Computed band gap, effective electron mass, formation energy and mean nearest-neighbour distance for crystals that contain magnesium

Table 1 lists the band gap, effective electron mass, formation energy and mean nearest-neighbour distance of 10 crystals that contain magnesium, calculated at the PBE+D3(BJ) level with VASP 6.6.1.

| crystal | structure | band gap (eV) | electron mass (mₑ) | formation energy (eV/atom) | mean nearest-neighbour distance (Å) |
|---|---|---|---|---|---|
| MgB2Br8 | P-3m1 | 2.120 | 0.577 | -0.754 | 2.078 |
| MgTeO | R3 | 0.410 | 0.491 | -1.335 | 2.107 |
| MgCd2Cl6 | P-31m | 3.738 | 0.401 | -1.449 | 2.549 |
| MgZnSn2O4 | P4/nmm | 1.374 | 0.408 | -1.548 | 2.070 |
| CaMgCd2Cl8 | P2_1/m | 3.807 | 0.468 | -1.706 | 2.607 |
| Mg2BrCl3 | C2/m | 5.188 | 0.355 | -1.927 | 2.530 |
| MgZnSnO4 | Pmc2_1 | 1.824 | 0.246 | -1.940 | 1.973 |
| Mg4SiSnO8 | F-43m | 3.162 | 0.335 | -2.599 | 1.876 |
| MgZrO3 | P4mm | 2.370 | 0.461 | -2.841 | 2.010 |
| MgB2F8 | P-3m1 | 8.201 | 0.644 | -3.044 | 1.458 |

At 0.644 mₑ, the effective electron mass of MgB2F8 is the largest in the table. That of MgZnSnO4, 0.246 mₑ, is the smallest. For these crystals, knowing the formation energy gives little indication of the effective electron mass. Separating the 3 crystals that contain tin from the rest gives mean effective electron masses of 0.330 mₑ and 0.485 mₑ, respectively.

Compared with measured band gaps, those obtained with PBE+D3(BJ) are usually smaller. Not all of these crystals are necessarily accessible, since calculations of this kind do not address whether they can be made, and some exist only on paper.